We compute the band gap, electron affinity and ionisation energy of 9 sheets that contain arsenic with LDA, using GPAW, and collect the results in the table. The structures come from a prior relaxation with PBE+D3(BJ).

| crystal | form | band gap (eV) | electron affinity (eV) | ionisation energy (eV) |
|---|---|---|---|---|
| Si3As2O9 | 2 layers | 5.0 | 1.610 | 6.565 |
| As2O3 | 2 layers | 3.5 | 2.551 | 6.009 |
| AsPS3 | 4 layers | 1.6 | 3.928 | 5.526 |
| BiAsN2F2 | 2 layers | 2.2 | 4.182 | 6.350 |
| GeAsSe | 3 layers | 1.4 | 4.300 | 5.736 |
| As2Se3 | 3 layers | 0.9 | 4.327 | 5.267 |
| SbAsTe2S | single layer | 0.8 | 4.348 | 5.119 |
| SbAsTe2Se | 2 layers | 0.5 | 4.547 | 5.030 |
| Bi2SbAsTe5Se | single layer | 0.5 | 4.774 | 5.253 |

Crystals with a larger band gap mostly have a smaller electron affinity. BiAsN2F2 and AsPS3 run against this tendency: BiAsN2F2 has the larger band gap of the two (2.2 eV against 1.6 eV), yet its electron affinity, 4.182 eV, is larger than that of AsPS3, 3.928 eV. Averaged over the 3 crystals that contain tellurium, the band gap comes to 0.6 eV, against 2.4 eV for the rest.